# Calculated change in volume per atom and distance to the site's neighbours of point defects in crystals that contain silicon

Here the change in volume per atom and distance to the site's neighbours of 11 point defects in crystals that contain silicon are shown. Each value was calculated in UPET 0.3.1, with PET-OMat-S as the method.

| crystal | crystal structure | defect | change in volume (%) | mean distance to neighbours (Å) |
|---|---|---|---|---|
| Si3C2 | Cm | 8.33% B | −3.85 | 1.645 |
| Si3Ge3N8 | P-6 | B-doped, cell of 28 atoms | −2.46 | 1.626 |
| Si9Sn5 | R3m | B-doped, cell of 42 atoms | −2.04 | 2.232 |
| Co3PtSi4 | R3 | 25% Ni | 0.04 | 2.615 |
| Si11Ge3 | Cm | Ga-doped, cell of 28 atoms | 0.30 | 2.418 |
| Si2GeSn | P-4m2 | Al-doped, cell of 32 atoms | 0.57 | 2.571 |
| Zr2CuAgSi4 | P-4m2 | Cd-doped, cell of 32 atoms | 0.62 | 2.660 |
| Si2CO6 | C2 | N-doped, cell of 54 atoms | 1.38 | 1.563 |
| Co2NiSi6 | I4/mmm | Zn-doped, cell of 36 atoms | 1.81 | 2.464 |
| ZnSiO3 | R32 | 12.5% Ga | 2.14 | 2.017 |
| TaSiC2 | P3m1 | 6.25% P | 3.00 | 2.297 |

The change in volume per atom ranges from −3.85 % for Si3C2 with 8.33% B to 3.00 % for TaSiC2 with 6.25% P. The change in volume per atom does not follow the distance to the site's neighbours in any clear way for the crystals listed here.